## Calculated minimum direct gap and effective electron mass of crystals that contain sulfur

Calculations with LDA+SOC in GPAW supply the minimum direct gap and effective electron mass of the 7 crystals that contain sulfur shown below. All structures used here were first relaxed with PBE+D3(BJ). The mean atomic mass given in the table is determined by the composition alone and does not derive from the calculations.

```
crystal,structure,mean atomic mass (u),minimum direct gap (eV),electron mass (mₑ)
Ga3InSe3S,P3m1,74.1,0.472,0.1
Ga3InSe2S2,P3m1,68.3,0.709,0.1
GaInS2,P-6m2,62.2,0.767,0.1
ZnSnS2,Cm,62.1,1.216,0.2
WMoS4,P-6m2,68.0,1.343,0.5
HfSnS4,P-3m1,70.9,1.442,0.4
MoS2,P6_3/mmc,53.4,1.654,0.6
```

In general, a larger effective electron mass is accompanied by a larger minimum direct gap, though the relation is not strict. The tendency does not hold for WMoS4 and HfSnS4. With an effective electron mass of 0.5 mₑ, WMoS4 lies above HfSnS4 at 0.4 mₑ, yet the minimum direct gap of WMoS4 is smaller, with 1.343 eV against 1.442 eV. Taking separately the 3 crystals that contain indium, one obtains a mean effective electron mass of 0.1 mₑ. The remaining crystals give 0.4 mₑ.